The values of mean nearest-neighbour distance, band gap and density shown here for 15 crystals that contain fluorine were obtained from calculations with r2SCAN+D3(BJ), run in VASP. The mean atomic mass in the table comes from the formula of each crystal rather than from the calculations.

| crystal | mean nearest-neighbour distance (Å) | mean atomic mass (u) | band gap (eV) | density (g/cm³) |
|---|---|---|---|---|
| AuO2F6 (P-1) | 1.7509 | 38.1 | 0.00 | 5.05 |
| MgCu2F12 (P-4m2) | 1.8083 | 25.3 | 0.48 | 3.32 |
| NaTlF2 (R-3m) | 2.4361 | 66.3 | 2.76 | 6.90 |
| BaSnF4 (P4/nmm) | 2.3199 | 55.3 | 3.81 | 5.47 |
| BaPbF4 (P4/nmm) | 2.3791 | 70.1 | 4.63 | 6.81 |
| NbF5 (I4/m) | 1.8922 | 31.3 | 4.93 | 3.89 |
| AsF5 (P6_3/mmc) | 1.6985 | 28.3 | 5.71 | 3.42 |
| ScH4NF4 (I4/mcm) | 1.5110 | 13.9 | 6.78 | 2.33 |
| SF6 (Im-3m) | 1.5768 | 20.9 | 7.04 | 2.64 |
| RbKGeF6 (P3m1) | 2.0496 | 34.6 | 7.09 | 3.95 |
| Rb2GeF6 (P-3m1) | 2.0651 | 39.7 | 7.10 | 4.32 |
| KNaF2 (R-3m) | 2.4051 | 25.0 | 7.11 | 2.80 |
| CsSrF3 (cubic perovskite) | 2.5731 | 55.5 | 7.18 | 4.29 |
| MgF2 (rutile) | 1.9642 | 20.8 | 8.18 | 3.25 |
| SiF4 (C2/c) | 1.5670 | 20.8 | 8.82 | 2.65 |

In most pairs of crystals, the one with the higher density also has the higher mean atomic mass. A departure from this pattern is seen for AuO2F6 and CsSrF3. Their densities are 5.05 g/cm³ and 4.29 g/cm³, so AuO2F6 has the higher density, but the mean atomic masses are 38.1 u and 55.5 u, so the mean atomic mass of AuO2F6 is lower. It may seem surprising that CsSrF3 is less dense than AuO2F6 while having heavier atoms. The explanation is the volume per atom: 21.5 Å³ for CsSrF3 against 12.5 Å³ for AuO2F6, which more than makes up for the extra mass.